**Worked example: mean nearest-neighbour distance and formation energy of crystals of space group P6_3/mmc**

In this exercise we work with 9 crystals of space group P6_3/mmc, whose mean nearest-neighbour distance and formation energy were computed at the PBE level in VASP 6.6.1.

```
crystal   mean nearest-neighbour distance (Å)  formation energy (eV/atom)
InCoNi                                 2.5358                        0.19
TaZn2                                  2.6176                       −0.07
GaFe3                                  2.5058                       −0.12
Ti3AlGe2                               2.5858                       −0.28
TiCo2                                  2.4614                       −0.31
NaO                                    2.3430                       −0.49
V4AlC3                                 2.1222                       −0.51
SrAuBi                                 3.0839                       −0.74
BaZrS3                                 2.7451                       −1.77
```

Of all entries, SrAuBi shows the largest mean nearest-neighbour distance (3.0839 Å), while V4AlC3 shows the smallest (2.1222 Å). Plotted against each other, formation energy and mean nearest-neighbour distance would show no clear trend in this table.